# Calculated effective electron mass and band gap for crystals of three elements

Calculated with revPBE+D3(BJ) in CP2K 2026.2: effective electron mass and band gap for 7 crystals of three elements. Relaxation of the structures was done earlier, with r2SCAN.

```
crystal	electron mass (mₑ)	band gap (eV)
Al2PO5 (P-1)	1.646	3.7
Si5GeN8 (Cc)	0.600	4.5
AlInO3 (Cm)	0.274	2.2
AlInS3 (Cm)	0.188	1.5
AlInSe3 (Cm)	0.138	0.7
AlGa2As3 (Pm)	0.060	0.9
AlIn2As3 (Pm)	0.030	0.3
```

Of all entries, Al2PO5 has the largest effective electron mass, 1.646 mₑ, and AlIn2As3 the smallest effective electron mass, 0.030 mₑ. A larger effective electron mass generally goes with a larger band gap here, though not in every case. One exception: the effective electron mass of Al2PO5 is larger than that of Si5GeN8, 1.646 mₑ against 0.600 mₑ, yet its band gap, 3.7 eV, is smaller than 4.5 eV. Mean effective electron mass: 0.158 mₑ for the 4 crystals that contain indium, 0.769 mₑ for the others.